### Calculated lattice parameter a and density of crystals with the cubic perovskite structure

The lattice parameter a and density in this table belong to 16 crystals with the cubic perovskite structure and result from calculations with PBE in VASP. The mean atomic mass is not a result of the calculations. It follows directly from the formula.

| crystal | a (Å) | density (g/cm³) | mean atomic mass (u) |
|---|---|---|---|
| CsPbBr3 | 6.01 | 4.43 | 116 |
| SrAgI3 | 5.80 | 4.89 | 115 |
| CsSnBr3 | 5.90 | 3.98 | 98 |
| ScTiTe3 | 5.32 | 5.24 | 95 |
| MgReSe3 | 4.95 | 6.12 | 89 |
| CaDyAs3 | 5.20 | 5.06 | 85 |
| ScSbSe3 | 5.13 | 4.96 | 81 |
| YWF3 | 4.30 | 6.90 | 66 |
| TaCrS3 | 4.79 | 4.99 | 66 |
| CsRuSi3 | 4.81 | 4.76 | 64 |
| CdGeS3 | 4.74 | 4.39 | 56 |
| RbCdF3 | 4.50 | 4.64 | 51 |
| MoBrF3 | 4.58 | 4.02 | 47 |
| TiSeS3 | 4.72 | 3.52 | 45 |
| BaLiF3 | 4.04 | 5.05 | 40 |
| CrCdB3 | 4.33 | 4.02 | 39 |

As the lattice parameter a rises, the mean atomic mass tends to rise too. The tendency breaks for TiSeS3 and YWF3. With 4.72 Å against 4.30 Å, the lattice parameter a of TiSeS3 is larger, yet its mean atomic mass (45 u) is lower than that of YWF3 (66 u). Of all entries, CsPbBr3 shows the largest lattice parameter a (6.01 Å) and BaLiF3 the smallest (4.04 Å).

Compared with measurements, PBE typically gives slightly larger volumes and therefore slightly lower densities.